### Table of calculated density and mean nearest-neighbour distance: crystals of space group Amm2 that contain gold

This table gives calculated values, not measured ones: the density and mean nearest-neighbour distance of 9 crystals of space group Amm2 that contain gold, obtained with PET-MAD-S 1.6 in UPET 0.3.1. The mean atomic mass in the table follows from the formula and is not a calculated result.

```
crystal       mean atomic mass (u)  density (g/cm³)  mean nearest-neighbour distance (Å)
Ga4Au4TeSe6S                 106.3             4.88                                2.414
Li12Au4SO11                   38.5             5.72                                1.951
CaLaAuSi3                     76.7             5.80                                2.639
Au4SiPbP4                    114.7             9.36                                2.371
Au4SnPbP4                    123.8             9.84                                2.391
La2AuPt                      167.5            10.58                                3.070
Ag7Au2Sn3                    125.4            10.68                                2.914
InAg9AuBi                    124.3            10.98                                2.907
InAu2                        169.6            14.27                                2.851
```

Li12Au4SO11 marks the lower end of the mean nearest-neighbour distance values with 1.951 Å, and La2AuPt the upper end with 3.070 Å. Crystals with a higher mean atomic mass mostly have a larger mean nearest-neighbour distance as well. Counter to this tendency, the mean nearest-neighbour distance of Au4SiPbP4 (2.371 Å) is smaller than that of CaLaAuSi3 (2.639 Å), even though the mean atomic mass of Au4SiPbP4 is higher (114.7 u vs 76.7 u). Au4SnPbP4 and InAg9AuBi have nearly the same mean atomic mass (123.8 u and 124.3 u) but clearly different values of the mean nearest-neighbour distance (2.391 Å and 2.907 Å).